Here are density of states near the Fermi level and Fermi velocity for 6 crystals of space group I4/mmm. None of these are measured. They were calculated with PBE in CP2K. The atomic positions and cells were first relaxed with PBE+D3(BJ). Unlike the other columns, the mean atomic mass is not computed. The formula gives it.

| crystal | DOS within 0.2 eV of the Fermi level (states/eV per atom) | mean Fermi velocity (×10⁵ m/s) | mean atomic mass (u) |
|---|---|---|---|
| CrN | 0.64 | 3.10 | 33.00 |
| TiN | 0.62 | 3.76 | 30.94 |
| WN | 0.40 | 3.81 | 98.92 |
| WGe2 | 0.28 | 4.75 | 109.70 |
| MoN | 0.47 | 4.76 | 54.98 |
| WP2 | 0.54 | 6.95 | 81.93 |

As a rule, a higher mean atomic mass comes with a lower density of states near the Fermi level. The rule is not strict. CrN and TiN are one exception. The mean atomic mass of CrN is higher (33.00 u against 30.94 u). But its density of states near the Fermi level is higher (0.64 states/eV per atom against 0.62 states/eV per atom). Consider CrN 0.64 states/eV per atom, MoN 0.47 states/eV per atom, WN 0.40 states/eV per atom. Here the density of states near the Fermi level decreases with each step down the group.